# Calculated densities for crystals that contain sodium

Below are calculated densities for 9 crystals that contain sodium. Method: PBE, program: VASP 6.6.1. The mean atomic mass is simply taken from each formula and isn't part of the calculated results.

```
crystal                     mean atomic mass (u)  density (g/cm³)
NaTi3Bi2 (P6/mmm)                          97.43            6.627
NaTmI4 (F-43m)                            116.59            4.627
NaTmI4 (P6/mmm)                           116.59            4.221
NaCuH2 (P-6m2)                             22.14            3.672
NaSnBr3 (cubic perovskite)                 76.28            3.175
NaTi (R-3m)                                35.43            2.743
NaCa3Hg (Pm-3m)                            68.76            2.666
NaB5 (Immm)                                12.84            2.477
Na2B (R3m)                                 18.93            1.302
```

Of all the crystals here, Na2B has the lowest density, 1.302 g/cm³, and NaTi3Bi2 the highest, 6.627 g/cm³. On the whole, mean atomic mass goes up with density: where the density is higher, the mean atomic mass tends to be higher too. This does not hold for NaCuH2 and NaCa3Hg, though: the density of NaCuH2 is higher (3.672 g/cm³ compared with 2.666 g/cm³), yet its mean atomic mass is lower than that of NaCa3Hg (22.14 u compared with 68.76 u). Why is NaCa3Hg less dense than NaCuH2 when its atoms are heavier? They take up more room, 42.83 Å³ per atom compared with 10.01 Å³. Since density is the mean atomic mass divided by the volume per atom, that is enough to explain it.